This table summarises the volume per atom and shear modulus of 12 crystals of two elements. Each value comes from an RPBE calculation run in SIESTA.

| crystal | volume per atom (Å³) | shear modulus (GPa) |
|---|---|---|
| SiO2 (rutile) | 8.193 | 197 |
| TiC (P6_3/mmc) | 12.374 | 78 |
| ZrC (NiAs type) | 13.234 | 131 |
| NiSi2 (fluorite) | 13.802 | 46 |
| SiO2 (P4_12_12) | 14.184 | 40 |
| AgAu3 (Cu3Au type) | 18.872 | 21 |
| Hf2Co (antifluorite) | 20.094 | 28 |
| MgCd3 (P-6m2) | 23.140 | 11 |
| TiO2 (Fd-3m) | 25.034 | 17 |
| WS3 (ReO3 type) | 26.290 | 42 |
| AlSb (wurtzite) | 30.921 | 30 |
| GeSn (zinc blende) | 31.606 | 28 |

The shear modulus and the volume per atom broadly move in opposite directions: crystals with a higher shear modulus mostly show a smaller volume per atom. The tendency does not hold for WS3 and AgAu3. The shear modulus is 42 GPa for WS3 and 21 GPa for AgAu3, while the volume per atom is 26.290 Å³ and 18.872 Å³ respectively, so the volume per atom of WS3 is larger.

RPBE usually gives volumes slightly larger than measured, and so densities slightly too low.